Substitution energy and maximum gap near the Fermi level of point defects in crystals that contain antimony

We calculate the substitution energy and maximum gap near the Fermi level of 17 point defects in crystals that contain antimony with r2SCAN+D3(BJ), using the unnamed plane-wave code, and collect the results below.

| crystal | crystal structure | defect | substitution energy (eV) | max. gap near the Fermi level (eV) |
|---|---|---|---|---|
| CdSbS2Br | C2/m | Bi-doped, cell of 30 atoms | 1.809 | 1.628 |
| Sb2S3 | Pnma | Se-doped, cell of 40 atoms | 0.194 | 1.463 |
| Mg2InSbN4 | Pmn2_1 | Bi-doped, cell of 32 atoms | 2.025 | 1.302 |
| Sb2Se3 | Pnma | I-doped, cell of 40 atoms | 0.378 | 0.809 |
| CuSbS2 | Pnma | Pd-doped, cell of 32 atoms | 0.957 | 0.747 |
| SbI3Cl8 | P-1 | Se-doped, cell of 36 atoms | 1.403 | 0.720 |
| BiSbTeSe2 | R3m | Br-doped, cell of 35 atoms | -0.038 | 0.643 |
| Sb2Te3 | R-3m | B-doped, cell of 35 atoms | 1.854 | 0.601 |
| Al2In2Sb3As | Pm | P-doped, cell of 32 atoms | 0.041 | 0.573 |
| BiSb3Te5Se | R3m | P-doped, cell of 40 atoms | 1.227 | 0.470 |
| Bi2Sb4Te9 | Cm | As-doped, cell of 30 atoms | 0.892 | 0.423 |
| SbAs3Te6 | P2_1/m | S-doped, cell of 40 atoms | 1.295 | 0.420 |
| Bi2Sb2Te3Se3 | R3m | Br-doped, cell of 40 atoms | 0.032 | 0.388 |
| Bi3Sb3Te5Se4 | P1 | As-doped, cell of 30 atoms | 1.139 | 0.367 |
| BiSb3Te6 | P1 | I-doped, cell of 30 atoms | 0.073 | 0.310 |
| Mg3BiSb | P3m1 | In-doped, −0.8% biaxial strain in the (0001) plane, cell of 30 atoms | 1.109 | 0.306 |
| Sb2Te2Se | R-3m | As-doped, cell of 65 atoms | 1.043 | 0.222 |

The substitution energy ranges from -0.038 eV for Br-doped BiSbTeSe2 up to 2.025 eV for Bi-doped Mg2InSbN4. The substitution energy gives no useful indication of the maximum gap near the Fermi level here.

Each defect is neutral, and its energy counts atoms as exchanged with the pure elements.